# Substitution energy, distance to the site's neighbours and change in volume per atom of selected lithium-doped crystals

Using PBEsol within VASP, we calculated the substitution energy, distance to the site's neighbours and change in volume per atom of 9 lithium-doped crystals. The results are collected in the table.

```
crystal,crystal structure,defect,substitution energy (eV),mean distance to neighbours (Å),change in volume (%)
AgCl,rock salt,"Li-doped, cell of 32 atoms",-2.79,2.640,-0.779
CuPd,CsCl type,"Li-doped, cell of 32 atoms",-0.63,2.560,-0.139
SnC,R-3m,"Li-doped, cell of 28 atoms",-0.54,2.240,-0.447
NaCdP,P6_3mc,"Li-doped, cell of 24 atoms",-0.05,2.446,-1.311
NaIO4,I4_1/a,"Li-doped, cell of 24 atoms",0.20,2.532,-1.996
MgSiN2,R-3m,"Li-doped, cell of 28 atoms",1.53,2.168,-0.709
Mg2AlIN2,I-4m2,"Li-doped, cell of 30 atoms",2.04,2.084,-0.947
Co2NiSi6,P-3m1,"Li-doped, cell of 36 atoms",2.73,2.372,0.668
MgZnO2,Pmmm,"Li-doped, cell of 48 atoms",2.74,2.159,-0.593
```

In general, the distance to the site's neighbours is smaller where the substitution energy is higher, although the relation is not strict. This tendency is not without exceptions. Although Li-doped NaIO4 has the higher substitution energy (0.20 eV against −0.54 eV for Li-doped SnC), its distance to the site's neighbours of 2.532 Å is larger than that of Li-doped SnC, 2.240 Å. Likewise, Li-doped Co2NiSi6 does not follow the trend when compared with Li-doped MgSiN2: its substitution energy is higher (2.73 eV against 1.53 eV), whereas its distance to the site's neighbours, at 2.372 Å, is larger than the 2.168 Å of Li-doped MgSiN2. For the 3 entries that contain magnesium, the mean distance to the site's neighbours amounts to 2.137 Å, as against 2.465 Å for the rest. Of all entries, Li-doped AgCl shows the largest distance to the site's neighbours, 2.640 Å, whereas the distance to the site's neighbours of Li-doped Mg2AlIN2, 2.084 Å, is the smallest. The defects considered are neutral. Their energies are given for atoms exchanged with the pure elements.